### Point defects in crystals that contain oxygen: maximum atomic spin moment and gap between filled and empty levels

The table below lists 13 point defects in crystals that contain oxygen with their maximum atomic spin moment and gap between filled and empty levels, all calculated with PBE in CP2K 2026.2.

| crystal | crystal structure | defect | max. spin moment of an atom (μB) | gap between filled and empty levels (eV) |
|---|---|---|---|---|
| PbSbClO2 | Cmcm | Cu-doped, cell of 30 atoms | 0.66 | 1.72 |
| CrInH2O4 | Pm | Cr-on-In antisite, cell of 32 atoms | 3.14 | 1.22 |
| HfO2 | P4_2/mnm | N-doped, cell of 24 atoms | 0.88 | 1.12 |
| Ta3SbO10 | Pm | 5% N | 1.03 | 1.01 |
| TeO2 | P4_32_12 | F-doped, cell of 24 atoms | 0.80 | 0.72 |
| LaTaO4 | P2_1/c | Mo-doped, cell of 24 atoms | 0.87 | 0.18 |
| SiO2 | Pna2_1 | Cu interstitial, cell of 25 atoms | 0.89 | 0.17 |
| BaTiO3 | R3m | 16.7% N | 0.90 | 0.00 |
| ScInO3 | R32 | Hg-doped, cell of 40 atoms | 0.14 | 0.00 |
| MnO | R-3m | Mn vacancy, cell of 27 atoms | 4.71 | 0.00 |
| NaNbO3 | R3c | P-doped, cell of 30 atoms | 0.86 | 0.00 |
| TiVO3 | R-3 | V vacancy, cell of 39 atoms | 2.40 | 0.00 |
| LuTaO4 | P2/c | Ir-doped, cell of 24 atoms | 1.14 | 0.00 |

The gap between filled and empty levels does not follow the maximum atomic spin moment in any clear way across these crystals. Hg-doped ScInO3 sits at the low end with a maximum atomic spin moment of 0.14 μB, and the Mn vacancy in MnO at the high end with 4.71 μB.